### Electron affinity, band gap and ionisation energy of films with (110) faces: calculated values

Please find below the electron affinity, band gap and ionisation energy of 11 films with (110) faces, which I calculated with LDA in SIESTA. Before these calculations, the structures were relaxed with PBEsol.

```
crystal	crystal structure	film	electron affinity (eV)	band gap (eV)	ionisation energy (eV)
AgI(110)	rock salt	10.6 Å	4.6	0.4	5.044
BeTe(110)	zinc blende	7.9 Å	3.7	1.9	5.573
InP(110)	zinc blende	16.7 Å	4.2	1.0	5.203
Na2PS3(110)	C2/m	5.6 Å	2.0	2.9	4.842
GeSnTe2(110)	P4/mmm	12.2 Å	4.0	0.3	4.348
C(110)	diamond	5.0 Å, H-capped	0.8	3.0	3.838
ZnGeP2(110)	I-42d	5.8 Å	5.3	0.2	5.420
SiO2(110)	C222_1	8.7 Å	3.3	5.2	8.568
SiGeO4(110)	C222_1	10.0 Å	4.6	3.7	8.305
Pb2SeS(110)	P4/mmm	6.0 Å	3.4	1.3	4.654
TlCuSe2(110)	I-42d	4.1 Å	4.7	0.3	5.066
```

In the table, SiO2(110) has the largest band gap and ZnGeP2(110) the smallest band gap, with values of 5.2 eV and 0.2 eV respectively. There is a general tendency for the band gap to be smaller where the electron affinity is larger. This does not hold for SiGeO4(110) and Pb2SeS(110). The electron affinity of SiGeO4(110) is larger, at 4.6 eV against 3.4 eV, but its band gap is larger, at 3.7 eV against 1.3 eV.